Films that contain oxygen: band gap and surface energy

Calculations with PBEsol in VASP give the band gap and surface energy shown here. The set holds 7 films that contain oxygen.

```json
[
  {"crystal": "MoSiO4(100)", "crystal structure": "Cmmm", "film": "6.3 Å", "band gap (eV)": 0.000, "surface energy (J/m²)": 1.011},
  {"crystal": "Ca3MnO4(010)", "crystal structure": "C2/m", "film": "5.0 Å", "band gap (eV)": 0.000, "surface energy (J/m²)": 1.390},
  {"crystal": "KLaNb2O6(100)", "crystal structure": "I-42m", "film": "5.6 Å", "band gap (eV)": 0.000, "surface energy (J/m²)": 1.210},
  {"crystal": "LaAgSO(100)", "crystal structure": "P4/nmm", "film": "8.1 Å", "band gap (eV)": 1.231, "surface energy (J/m²)": 0.926},
  {"crystal": "NbGaO4(010)", "crystal structure": "Cmmm", "film": "10.0 Å", "band gap (eV)": 1.673, "surface energy (J/m²)": 0.355},
  {"crystal": "YAuO2(10-10)", "crystal structure": "P6_3/mmc", "film": "12.2 Å", "band gap (eV)": 2.505, "surface energy (J/m²)": 0.728},
  {"crystal": "KIO3(11-20)", "crystal structure": "R3m", "film": "6.2 Å", "band gap (eV)": 3.211, "surface energy (J/m²)": 0.195}
]
```

Compare the two ends. Ca3MnO4(010) shows the highest surface energy, 1.390 J/m². KIO3(11-20) shows the lowest surface energy, 0.195 J/m². There is a tendency here. Crystals with a higher surface energy mostly show a smaller band gap. One exception is YAuO2(10-10) compared with NbGaO4(010). The surface energy of YAuO2(10-10) is higher (0.728 J/m² against 0.355 J/m²). Its band gap, 2.505 eV, is still larger than the 1.673 eV of NbGaO4(010).